Oxygen vacancies: calculated maximum gap near the Fermi level and defect formation energy

This memo covers 14 oxygen vacancies. Their maximum gap near the Fermi level and defect formation energy come from PBEsol calculations run in GPAW 26.7.0 and are given in the table that follows.

| crystal | crystal structure | defect | max. gap near the Fermi level (eV) | defect formation energy (eV) |
|---|---|---|---|---|
| Y2HfSiO7 | Cm | O vacancy (site 1 of 5), cell of 32 atoms | 3.0 | 6.65 |
| La2LuY3O9 | P3m1 | O vacancy (site 6 of 9), cell of 44 atoms | 2.8 | 6.36 |
| TiO2 | Pbcn | O vacancy, cell of 23 atoms | 2.4 | 5.44 |
| ZnCdW2O8 | P2 | O vacancy (site 1 of 4), cell of 23 atoms | 1.4 | 4.24 |
| CsInO2 | P6_3/mmc | O vacancy, cell of 31 atoms | 1.2 | 4.34 |
| ZrTiPb2O6 | Pmm2 | O vacancy (next to 2 Zr), cell of 29 atoms | 1.3 | 5.17 |
| Y2TaNbO8 | C2 | O vacancy (site 2 of 4), cell of 23 atoms | 2.5 | 5.98 |
| ZrGe3O8 | Pmmm | O vacancy (site 1 of 4), cell of 35 atoms | 1.1 | 4.70 |
| Hf2SiSnO8 | Imm2 | O vacancy (site 4 of 4), cell of 23 atoms | 2.1 | 4.12 |
| Ag2O3 | Fdd2 | O vacancy (2-fold site), cell of 29 atoms | 0.4 | 0.51 |
| Cr3AlCl4O4 | – | O vacancy (next to 4 Cr), sheet, cell of 23 atoms | 0.5 | 4.74 |
| LaYAl2O6 | R32 | O vacancy (6-fold site), cell of 39 atoms | 2.4 | 6.20 |
| CdO | wurtzite | O vacancy, cell of 35 atoms | 0.9 | 0.49 |
| Ti4PbP6O24 | R-3 | O vacancy (site 2 of 4), cell of 34 atoms | 2.0 | 4.25 |

The largest maximum gap near the Fermi level in the table belongs to the O vacancy in Y2HfSiO7, and the smallest maximum gap near the Fermi level belongs to the O vacancy in Ag2O3. The table shows a positive tendency between defect formation energy and maximum gap near the Fermi level. A higher defect formation energy mostly comes with a larger maximum gap near the Fermi level. A counterexample: the O vacancy in Cr3AlCl4O4 (defect formation energy 4.74 eV, maximum gap near the Fermi level 0.5 eV) and the O vacancy in Hf2SiSnO8 (defect formation energy 4.12 eV, maximum gap near the Fermi level 2.1 eV). The defect formation energy of the O vacancy in Cr3AlCl4O4 is higher, yet its maximum gap near the Fermi level is smaller. Averaged over the 4 crystals that contain yttrium, the maximum gap near the Fermi level is 2.7 eV, compared with 1.3 eV for the remaining crystals.

We consider neutral defects only, and the energies assume atoms are exchanged with the pure elements.